We report the calculated mean nearest-neighbour distance and surface energy of 17 films with (100) faces that contain calcium. All values come from PET-OMat-S runs in UPET.

| crystal | crystal structure | film | mean nearest-neighbour distance (Å) | surface energy (J/m²) |
|---|---|---|---|---|
| CaPd2P2(100) | I4/mmm | 8.2 Å | 2.4521 | 0.8 |
| CaMnCoP2(100) | I-4m2 | 5.7 Å | 2.3542 | 1.5 |
| CaPd2Ge2(100) | I4/mmm | 8.7 Å | 2.6070 | 0.8 |
| CaNi2Si2(100) | I4/mmm | 6.0 Å | 2.3968 | 1.3 |
| CaCo2As2(100) | I4/mmm | 4.0 Å | 2.3484 | 0.9 |
| CaCo2P2(100) | I4/mmm | 7.7 Å | 2.2889 | 1.1 |
| CaPd2As2(100) | I4/mmm | 4.3 Å | 2.5339 | 0.6 |
| CaFe2As2(100) | I4/mmm | 7.9 Å | 2.4548 | 1.1 |
| Ca2Bi(100) | I4/mmm | 12.1 Å | 3.2717 | 0.5 |
| CaIn(100) | I4/mmm | 3.6 Å | 3.1291 | 0.8 |
| CaMnFeP2(100) | I-4m2 | 5.7 Å | 2.3773 | 1.6 |
| CaGa3Si(100) | I4mm | 6.8 Å | 2.6884 | 0.5 |
| CaCoNiAs2(100) | I-4m2 | 8.0 Å | 2.4241 | 0.8 |
| Ca2ZnN2(100) | I4/mmm | 8.9 Å | 2.0340 | 1.2 |
| CaFeCoP2(100) | I-4m2 | 3.8 Å | 2.3088 | 1.4 |
| SrCa5(100) | C2/m | 6.5 Å | 3.7913 | 0.4 |
| CaZnNiP2(100) | I-4m2 | 3.9 Å | 2.3910 | 0.7 |

A larger mean nearest-neighbour distance mostly goes with a lower surface energy. Compared with CaCo2As2(100), CaNi2Si2(100) has a larger mean nearest-neighbour distance, 2.3968 Å against 2.3484 Å, and nevertheless a higher surface energy, 1.3 J/m² against 0.9 J/m².